Table of minimum direct gaps for crystals that contain tellurium

The table covers 6 crystals that contain tellurium. Their minimum direct gaps were not measured but calculated, using r2SCANh as implemented in the unnamed code. The structures used here had first been relaxed with PBEsol. No calculation was needed for the mean atomic mass, which followed from the formula.

```
crystal      structure  minimum direct gap (eV)  mean atomic mass (u)
SrZrTeO2        P4/mmm                      2.9                  67.7
Cd5TeSe2S2       I-4m2                      1.5                  91.2
Zn2CdHg2Te5       Imm2                      1.1                 128.2
Pb3Te2S         I4/mmm                      0.7                 151.5
MgCdTe2          I-42d                      2.7                  98.0
MgCdTe2            R3m                      2.4                  98.0
```

In most pairs of crystals, the one with the higher mean atomic mass had the smaller minimum direct gap. MgCdTe2 (I-42d) and Cd5TeSe2S2 did not fit this. The mean atomic mass of MgCdTe2 (I-42d) was higher (98.0 u against 91.2 u), but its minimum direct gap, 2.7 eV, was larger than the 1.5 eV of Cd5TeSe2S2. Of all entries, SrZrTeO2 had the largest minimum direct gap, at 2.9 eV, and Pb3Te2S the smallest, at 0.7 eV.